Computed outward shift of the neighbours, maximum shift of a host atom and defect formation energy for point defects in crystals that contain zinc

Below are calculated values for 10 point defects in crystals that contain zinc. The table gives the outward shift of the neighbours, maximum shift of a host atom and defect formation energy, computed with SevenNet-0 in SevenNet.

| crystal | crystal structure | defect | mean outward shift of neighbours (Å) | max. shift of a host atom (Å) | defect formation energy (eV) |
|---|---|---|---|---|---|
| MgZnGa4O8 | F-43m | Ga vacancy, cell of 27 atoms | 0.210 | 0.3 | 8.85 |
| ZnCd5Se3S3 | P3m1 | S-on-Se antisite (site 3 of 3), cell of 36 atoms | −0.090 | 0.1 | −0.07 |
| Mg5ZnO6 | Cm | O vacancy (site 5 of 6), cell of 35 atoms | −0.029 | 0.5 | 5.97 |
| Zn5CdTeSe5 | Cm | Zn vacancy (site 3 of 5), cell of 35 atoms | −0.072 | 0.2 | 2.09 |
| Mg2ZnO3 | P-3m1 | O vacancy (next to 6 Mg), cell of 23 atoms | 0.022 | 0.0 | 7.52 |
| ZnAl4CdO8 | F-43m | Al vacancy, cell of 27 atoms | 0.231 | 0.3 | 10.91 |
| MgZn2O3 | I-4m2 | Zn vacancy, cell of 29 atoms | 0.287 | 0.3 | 5.56 |
| Li6ZnCl8 | Fm-3m | Zn-on-Li antisite, cell of 30 atoms | −0.078 | 0.1 | 2.24 |
| Mg2ZnCdTe4 | Cm | Mg-on-Cd antisite, cell of 32 atoms | −0.042 | 0.0 | −0.83 |
| Mg4ZnO5 | C2/m | O vacancy (next to 4 Mg and 2 Zn), cell of 29 atoms | −0.054 | 0.4 | 5.78 |

At the top of the range in outward shift of the neighbours is the Zn vacancy in MgZn2O3, with 0.287 Å. At the bottom is the S-on-Se antisite in ZnCd5Se3S3, with −0.090 Å. The defect formation energy and the outward shift of the neighbours tend to rise together. A higher defect formation energy usually comes with a larger outward shift of the neighbours. An exception to the trend: the O vacancy in Mg2ZnO3 has a higher defect formation energy than the Zn vacancy in MgZn2O3 (7.52 eV against 5.56 eV), but a smaller outward shift of the neighbours (0.022 Å against 0.287 Å). Of the crystals in the table, 6 contain oxygen. They average 0.111 Å in outward shift of the neighbours. The remaining crystals average −0.070 Å. All defects here are neutral. The energies refer to exchange of atoms with the pure elements.